Crystals that contain aluminium: formation energy, elastic constant C11 and elastic constant C33

The data set covers 10 crystals that contain aluminium. For each of them it gives the formation energy, elastic constant C11 and elastic constant C33, calculated with PBEsol using VASP.

| crystal | formation energy (eV/atom) | C11 (GPa) | C33 (GPa) |
|---|---|---|---|
| AlGa2In2Sb5 (I-4m2) | −0.086 | 85.82 | 71.1 |
| Al3NiCu (P-3m1) | −0.424 | 234.22 | 294.1 |
| LiAlSi (P4/nmm) | −0.152 | 83.52 | 82.2 |
| AlGa2Sb3 (I-4m2) | −0.115 | 98.11 | 81.4 |
| Al2GaSb2P (P3m1) | −0.197 | 109.61 | 120.2 |
| TiAl3Cu (P3m1) | −0.128 | 163.36 | 199.4 |
| ZnAlPb (P4mm) | 0.231 | 84.69 | 83.4 |
| AlGa2As2N (P3m1) | −0.268 | 134.67 | 193.2 |
| TaAlIr2 (P4/mmm) | −0.827 | 491.72 | 426.5 |
| NbAl2Ir (P4/mmm) | −0.513 | 292.46 | 259.4 |

At the top end of the formation energy range stands ZnAlPb with 0.231 eV/atom. The bottom end is TaAlIr2 with −0.827 eV/atom. A higher elastic constant C33 usually comes with a lower formation energy in this table, with some exceptions. For TiAl3Cu and Al2GaSb2P the tendency is reversed: elastic constant C33 199.4 GPa against 120.2 GPa, formation energy −0.128 eV/atom against −0.197 eV/atom, so TiAl3Cu has the higher elastic constant C33 but the higher formation energy.